How crystals that contain gallium compare in refractive index at 193 nm, extinction coefficient at 193 nm and median optical transition energy

What follows are the calculated refractive index at 193 nm, extinction coefficient at 193 nm and median optical transition energy of 7 crystals that contain gallium. The method was r2SCAN (shifted to the HSE06 gap), and the program was VASP 6.6.1. The mean atomic mass needs no simulation. Each formula determines it.

```
crystal,structure,refractive index at 193 nm,extinction coefficient at 193 nm,mean atomic mass (u),median optical transition energy (eV)
InGaZnO4,R3m,2.050,0.4,44.85,10.9
GaInAg2S4,I-42m,2.395,1.4,66.07,6.7
Li2GaInS4,I-42m,2.570,1.1,40.83,7.7
AgGaS2,I4/mcm,2.595,2.1,60.43,6.4
AlGa4In3N8,Pm,2.598,1.1,47.65,8.0
Al3Ga5C6,Pm,2.622,2.2,35.83,6.2
Al3GaC3,Pm,2.764,2.3,26.67,6.7
```

The refractive index at 193 nm and the extinction coefficient at 193 nm mostly move together. A higher refractive index at 193 nm usually comes with a higher extinction coefficient at 193 nm. AlGa4In3N8 and GaInAg2S4 break the pattern. The refractive index at 193 nm of AlGa4In3N8, 2.598, is higher than the 2.395 of GaInAg2S4. Even so, its extinction coefficient at 193 nm is lower: 1.1 against 1.4.